**Elastic constant C12, density, maximum zone-centre phonon frequency without LO shift and lattice parameter a across crystals of the CsCl type**

Each row holds one of 6 crystals of the CsCl type, with its elastic constant C12, density, maximum zone-centre phonon frequency without LO shift and lattice parameter a as calculated by WC in SIESTA.

| crystal | C12 (GPa) | density (g/cm³) | max. phonon at Γ, no LO shift (cm⁻¹) | a (Å) |
|---|---|---|---|---|
| LuAg | 77.48 | 10.990 | 122 | 3.50 |
| YAg | 67.24 | 7.162 | 132 | 3.57 |
| MnAu | 122.78 | 13.045 | 173 | 3.18 |
| TiAg | 126.50 | 7.615 | 189 | 3.24 |
| VMn | 136.87 | 7.634 | 255 | 2.85 |
| MgZr | 70.71 | 4.508 | 277 | 3.49 |

The data show a tendency for the elastic constant C12 to fall as the lattice parameter a rises, so crystals with a larger lattice parameter a mostly show a lower elastic constant C12. LuAg and MgZr run against this tendency: LuAg has the larger lattice parameter a (3.50 Å against 3.49 Å), yet its elastic constant C12 is higher (77.48 GPa against 70.71 GPa). At 136.87 GPa, the elastic constant C12 of VMn is the highest in the table. YAg sits at the other end with 67.24 GPa.